The following 9 crystals that contain caesium are listed with their band gaps, as calculated with TPSS in the program VASP. Before these calculations, the structures were relaxed with a different method, PBEsol. The mean atomic mass in the table is not a result of the calculations but follows directly from the chemical formula.

| crystal | structure | mean atomic mass (u) | band gap (eV) |
|---|---|---|---|
| CsLiTa2O6 | P4/mmm | 59.8 | 2.087 |
| CsGaSO | Pmm2 | 62.7 | 0.431 |
| CsRe2O6 | Fd-3m | 66.8 | 0.000 |
| CsOs2O6 | Fd-3m | 67.7 | 0.000 |
| Cs3GaCl6 | Fm-3m | 68.1 | 4.131 |
| Cs3TlCl6 | Fm-3m | 81.6 | 2.878 |
| CsRbTl2BrCl5 | Imm2 | 88.4 | 0.763 |
| CsRbSnI6 | P4/nmm | 122.1 | 0.000 |
| CsSn | Cmcm | 125.8 | 0.000 |

Knowing the mean atomic mass of a crystal in this table says little about its band gap. Although their mean atomic mass is almost identical, at 66.8 u for CsRe2O6 and 68.1 u for Cs3GaCl6, the two differ clearly in band gap, with 0.000 eV and 4.131 eV. Taking the 3 crystals that contain chlorine as a group, their mean band gap is 2.591 eV. The remaining crystals average 0.420 eV.